This table collects 9 crystals that contain oxygen together with their densities of states near the Fermi level. The values come from calculations with AM05+U, run in VASP. The crystal structures themselves come from an earlier relaxation with PBEsol, a separate method. The mean atomic mass is worked out from the formula, not from the calculations.

| crystal | structure | DOS within 0.2 eV of the Fermi level (states/eV per atom) | mean atomic mass (u) |
|---|---|---|---|
| Ba2VFeO6 | Pmm2 | 0.076 | 47.7 |
| Ba2VMnO6 | P4/mmm | 0.125 | 47.7 |
| Ba2VCoO6 | Pmm2 | 0.139 | 48.1 |
| Sr2TiNbO6 | P4/mmm | 0.191 | 41.2 |
| Ba2MnFeO6 | P4/mmm | 0.356 | 48.1 |
| TiCrO3 | R3c | 0.374 | 29.6 |
| Ba2MnCrO6 | P4/mmm | 0.402 | 47.8 |
| CuAuO2 | R-3m | 0.442 | 73.1 |
| ScTi3O4 | Cmmm | 0.515 | 31.6 |

If you compare the density of states near the Fermi level with the mean atomic mass, no clear pattern shows up in this table. The 3 crystals that contain vanadium have a mean density of states near the Fermi level of 0.113 states/eV per atom. For the others, the mean is 0.380 states/eV per atom.

A word of caution: whether all of these crystals can be made is not something these calculations can show. Some of them are only on paper.